# Outward shift of the neighbours, defect formation energy and maximum shift of a host atom for point defects in crystals that contain silicon

For 13 point defects in crystals that contain silicon, the table gives the outward shift of the neighbours, defect formation energy and maximum shift of a host atom, as calculated with MACE-MPA-0 in MACE.

```
crystal     crystal structure                                                                                        defect  mean outward shift of neighbours (Å)  defect formation energy (eV)  max. shift of a host atom (Å)
Si4C                     C2/m                                              C-on-Si antisite (site 2 of 4), cell of 30 atoms                                 −0.34                          −1.0                          0.444
W4MoSi10                 Immm                                              Mo-on-W antisite (site 1 of 2), cell of 30 atoms                                 −0.01                          −0.4                          0.011
TiSi4C5                    Cm                                                     C vacancy (site 4 of 5), cell of 29 atoms                                 −0.04                           1.3                          0.409
Si3Ge                     R3m  Si vacancy (next to 3 Ge and 1 Si), +1% biaxial strain in the (0001) plane, cell of 51 atoms                                 −0.30                           2.2                          0.329
Si4Ge                      Cm                                                    Si vacancy (site 7 of 8), cell of 29 atoms                                 −0.26                           2.6                          0.277
SiGe3                   P-6m2                                          Ge vacancy (next to 1 Ge and 3 Si), cell of 31 atoms                                 −0.21                           2.7                          0.355
Si5Ge                    P3m1                                                   Si vacancy (site 9 of 10), cell of 47 atoms                                  0.14                           2.9                          0.766
ZrHf2Si3N8                 P1                                                     N vacancy (site 1 of 8), cell of 27 atoms                                  0.11                           2.9                          0.361
Si3GeO8                  P2/m                                             Ge-on-Si antisite (site 2 of 2), cell of 72 atoms                                  0.08                           3.0                          0.088
Zr2SiGeO8                 I-4                                                    O vacancy (next to 1 Ge), cell of 23 atoms                                 −0.30                           4.0                          0.305
ZrSiS                    Cmme                         Zr vacancy, +1.6% biaxial strain in the (110) plane, cell of 23 atoms                                  0.01                           4.2                          0.130
SiGeSn2O8                Cmm2                                                     O vacancy (site 2 of 4), cell of 23 atoms                                  0.06                           4.2                          0.503
TiSiO4                     P2                                                     O vacancy (site 6 of 6), cell of 35 atoms                                 −0.22                           5.5                          0.589
```

No clear link between maximum shift of a host atom and defect formation energy is visible here.

Defect energies are given for neutral defects, with atoms exchanged with the pure elements.